This memo collects calculated minimum direct gaps for 6 crystals of two elements. The calculations were run with WC in Quantum ESPRESSO 7.5. The crystal structures had been relaxed with PBEsol before these calculations were run. No calculation was needed for the mean atomic mass, since it follows from the formula.

```
crystal	structure	minimum direct gap (eV)	mean atomic mass (u)
NaO	P-62m	2.322	19.5
SiO2	P1	5.665	20.0
Al2O3	R-3	5.850	20.4
Ge3N4	I-43d	1.690	39.1
SnO2	C2/c	0.660	50.2
ZrS2	Pca2_1	1.110	51.8
```

Of the crystals in the table, Al2O3 has the largest minimum direct gap, at 5.850 eV, and SnO2 has the smallest, at 0.660 eV. The minimum direct gap and the mean atomic mass mostly move in opposite directions. A crystal with a larger minimum direct gap usually has a lower mean atomic mass. One exception: Al2O3 has a larger minimum direct gap than NaO (5.850 eV against 2.322 eV), while the mean atomic mass of Al2O3 is higher (20.4 u against 19.5 u).